## Molybdenum vacancies in crystals that contain carbon: maximum shift of a host atom and outward shift of the neighbours

This table collects calculated maximum shift of a host atom and outward shift of the neighbours for 12 molybdenum vacancies in crystals that contain carbon. The calculations were carried out in VASP with r2SCAN.

| crystal | crystal structure | defect | max. shift of a host atom (Å) | mean outward shift of neighbours (Å) |
|---|---|---|---|---|
| TiMoC2 | R-3m | Mo vacancy, cell of 27 atoms | 0.08 | 0.02 |
| GaMo2C | P6_3/mmc | Mo vacancy, cell of 31 atoms | 0.09 | −0.09 |
| Hf2Mo2C3 | R3m | Mo vacancy (6-fold site), cell of 27 atoms | 0.09 | 0.06 |
| TaNbMo2C2 | P3m1 | Mo vacancy (site 2 of 2), cell of 23 atoms | 0.09 | 0.02 |
| MoSiC2 | P3m1 | Mo vacancy (site 1 of 2), cell of 31 atoms | 0.11 | 0.05 |
| TaWMo2C4 | P3m1 | Mo vacancy (site 2 of 2), cell of 31 atoms | 0.13 | 0.11 |
| TaMoCN | P3m1 | Mo vacancy (site 2 of 2), cell of 31 atoms | 0.14 | 0.06 |
| MoSi4C5 | P3m1 | Mo vacancy, cell of 39 atoms | 0.16 | 0.13 |
| Ta2Mo2CN3 | P3m1 | Mo vacancy (next to 6 N), cell of 31 atoms | 0.16 | 0.02 |
| MoSi3C4 | P3m1 | Mo vacancy, cell of 31 atoms | 0.17 | 0.13 |
| NbMoC2 | Pmm2 | Mo vacancy, cell of 31 atoms | 0.21 | 0.18 |
| TiMo3CN3 | P3m1 | Mo vacancy (site 2 of 3), cell of 31 atoms | 0.29 | 0.08 |

The maximum shift of a host atom ranges from 0.08 Å for the Mo vacancy in TiMoC2 up to 0.29 Å for the Mo vacancy in TiMo3CN3. Crystals whose outward shift of the neighbours is larger mostly turn out to have a larger maximum shift of a host atom as well. The Mo vacancy in Hf2Mo2C3 goes against this. Its outward shift of the neighbours is larger than that of the Mo vacancy in Ta2Mo2CN3 (0.06 Å against 0.02 Å), yet its maximum shift of a host atom is smaller (0.09 Å against 0.16 Å). For the 3 crystals that contain nitrogen, the average maximum shift of a host atom comes to 0.20 Å, against 0.13 Å for the remaining crystals.